Calculated change in volume per atom and distance to the site's neighbours of point defects in crystals that contain zirconium

The following table gives calculated values of change in volume per atom and distance to the site's neighbours for 9 point defects in crystals that contain zirconium. The calculations were carried out in UPET at the PET-MAD-S 1.6 level.

```
crystal    crystal structure                                                               defect  change in volume (%)  mean distance to neighbours (Å)
Zr2AlC              P6_3/mmc                                            S-doped, cell of 32 atoms                   1.6                             2.45
Zr2Hf3Sn                Pmm2                                                             12.5% Pb                   0.3                             3.18
Zr6CuBi2               P-62m                                                             8.33% Hf                  −0.3                             3.22
ZrTa2C3                 Pmmn                                                              8.33% N                  −0.4                             2.31
ZrTiTa2N4               Pmm2    Nb-doped, −1% biaxial strain in the (001) plane, cell of 32 atoms                  −0.5                             2.19
ZrMo2               I4_1/amd  Nb-doped, −0.8% biaxial strain in the (001) plane, cell of 24 atoms                  −0.6                             3.14
Zr2HfN3                P-3m1                                                             8.33% Nb                  −0.6                             2.26
ZrHf                 WC type                                           Mo-doped, cell of 36 atoms                  −1.2                             3.13
ZrTiSi2               P2_1/m                                                               25% Ta                  −2.6                             2.68
```

At the upper end of the distance to the site's neighbours values stands Zr6CuBi2 with 8.33% Hf with 3.22 Å, and at the lower end stands Nb-doped ZrTiTa2N4 with 2.19 Å. Comparing the change in volume per atom with the distance to the site's neighbours, we find no consistent pattern in these data.